We calculated the density of states near the Fermi level, mean nearest-neighbour distance and Fermi velocity of 11 crystals that contain aluminium with LDA, using CP2K, and list them in the following table.

```
crystal           DOS within 0.2 eV of the Fermi level (states/eV per atom)  mean nearest-neighbour distance (Å)  mean Fermi velocity (×10⁵ m/s)
TiAl3 (I4/mmm)                                                         0.41                                 2.66                           4.772
Ca2AlSb (Amm2)                                                         0.70                                 2.95                           3.274
AlFe3 (Fm-3m)                                                          0.83                                 2.43                           2.616
Al3Cu (P4/mmm)                                                         0.28                                 2.61                          10.549
Al2CoCu (P4/mmm)                                                       0.47                                 2.45                           4.505
AlCoAg2 (P3m1)                                                         0.65                                 2.54                           3.848
AlCuSe2 (Amm2)                                                         0.19                                 2.46                           8.648
Al3Ni (R-3m)                                                           0.30                                 2.50                           6.918
AlAs (rock salt)                                                       0.39                                 2.61                           7.577
GaAlAs2 (R-3m)                                                         0.50                                 2.61                           7.526
AlTlPN (R3m)                                                           0.37                                 2.16                           5.845
```

In most cases, the higher the Fermi velocity, the lower the density of states near the Fermi level. AlAs runs against this trend: its Fermi velocity is higher than that of Al3Ni (7.577 ×10⁵ m/s against 6.918 ×10⁵ m/s), yet its density of states near the Fermi level is higher (0.39 states/eV per atom against 0.30 states/eV per atom). A further departure occurs for GaAlAs2 and TiAl3: although GaAlAs2 has a higher Fermi velocity (7.526 ×10⁵ m/s versus 4.772 ×10⁵ m/s), its density of states near the Fermi level (0.50 states/eV per atom) is higher than that of TiAl3 (0.41 states/eV per atom). The mean density of states near the Fermi level is 0.31 states/eV per atom among the 3 crystals that contain copper and 0.52 states/eV per atom among the rest. Values of density of states near the Fermi level range from 0.19 states/eV per atom for AlCuSe2 to 0.83 states/eV per atom for AlFe3.